Maximum atomic spin moments of crystals that contain oxygen

I run r2SCAN calculations in the unnamed plane-wave code for 12 crystals that contain oxygen, and the table shows the resulting maximum atomic spin moments. For the structures, I rely on relaxations done with PBEsol before the present calculations. The mean atomic mass is not a calculated result. It follows from the formula alone.

```
crystal     structure  max. spin moment of an atom (μB)  mean atomic mass (u)
GaFeO3            R32                              3.90                 34.71
LiCuO2           R-3m                              1.00                 25.62
La2ScFeO6      P4/mmm                              3.37                 47.46
RuWO5          P4/mmm                              1.04                 52.13
GdAl2GaO6          Cm                              6.75                 37.69
GaFe2BiO6          R3                              3.86                 48.64
Ru2SnPb3O9     P4/mmm                              1.09                 72.43
Ca2ZrRuO6        I4/m                              1.12                 36.84
ZrRu2PbO6      P4/mmm                              0.62                 59.66
LaGdCuO4         I4mm                              6.84                 60.53
Sr2FeRuO6      P4/mmm                              3.27                 42.81
InFeO3            R32                              3.94                 43.73
```

I see no clear relation between the mean atomic mass and the maximum atomic spin moment in this table. Compare ZrRu2PbO6 and LaGdCuO4. Their mean atomic mass is nearly equal, 59.66 u against 60.53 u, yet the maximum atomic spin moment is 0.62 μB for the one and 6.84 μB for the other.